This table gives the formation energy, effective hole mass and effective electron mass of 9 crystals that contain zinc as calculated with PBE in Quantum ESPRESSO 7.5. Unlike the other columns, the mean atomic mass needs no calculation. It is fixed by the chemical formula.

| crystal | structure | formation energy (eV/atom) | mean atomic mass (u) | hole mass (mₑ) | electron mass (mₑ) |
|---|---|---|---|---|---|
| ScZn3InO6 | R3m | -1.8855 | 41.08 | 1.474 | 0.23 |
| MgZn5O6 | P3m1 | -1.6197 | 37.27 | 0.607 | 0.18 |
| MgZn4SeS4 | R3m | -0.8776 | 49.30 | 0.588 | 0.17 |
| MgZn3Cd2O6 | C222 | -1.4469 | 45.10 | 0.376 | 0.13 |
| Mg2Zn2TeSe2S | Fmm2 | -0.9048 | 62.12 | 0.393 | 0.15 |
| LiZnAsO4 | I-4 | -1.5306 | 30.18 | 3.284 | 0.47 |
| SrZn2N2 | P-3m1 | -0.2661 | 49.28 | 0.195 | 0.08 |
| ZrTiZn2O6 | R-3 | -2.4344 | 36.58 | 2.041 | 3.17 |
| CaZnRh4O8 | F-43m | -1.1281 | 46.08 | 3.759 | 0.69 |

In most pairs of crystals, the one with the larger effective hole mass also has the larger effective electron mass. The tendency does not hold for LiZnAsO4 compared with ZrTiZn2O6. With 3.284 mₑ its effective hole mass is larger than the 2.041 mₑ of ZrTiZn2O6, while its effective electron mass of 0.47 mₑ is smaller than 3.17 mₑ. The 4 crystals that contain magnesium have a mean effective hole mass of 0.491 mₑ, the others one of 2.151 mₑ. In the effective hole mass column, the top value is found for CaZnRh4O8 and the bottom value for SrZn2N2, 3.759 mₑ and 0.195 mₑ respectively.